Bulk modulus and mean nearest-neighbour distance for crystals that contain niobium

Each of the 8 crystals that contain niobium below appears with its bulk modulus and mean nearest-neighbour distance, computed with PET-OMat-S in UPET.

| crystal | structure | bulk modulus (GPa) | mean nearest-neighbour distance (Å) |
|---|---|---|---|
| K3NbSe4 | R3c | 14.32 | 2.78 |
| NaLiTaNbS6 | R3 | 36.20 | 2.43 |
| Sr4NbSbS8 | C2/m | 48.86 | 2.64 |
| NbCo2Ag | Pm-3m | 153.89 | 2.57 |
| TiNbCo2 | P4/mmm | 180.51 | 2.56 |
| NbIrRu2O8 | Cmm2 | 237.93 | 1.99 |
| Ti2NbN3 | P-3m1 | 269.81 | 2.14 |
| HfTaNbC3 | Imm2 | 276.12 | 2.26 |

Of all entries, HfTaNbC3 has the highest bulk modulus (276.12 GPa) and K3NbSe4 the lowest (14.32 GPa). In general, a higher bulk modulus goes with a smaller mean nearest-neighbour distance in this table, though not in every case. This does not hold for NbCo2Ag and NaLiTaNbS6. The bulk modulus of NbCo2Ag is higher (153.89 GPa against 36.20 GPa), while its mean nearest-neighbour distance is larger (2.57 Å against 2.43 Å).

Not all of these crystals need to be makeable, and calculations of this kind do not settle the question. Some exist only on paper.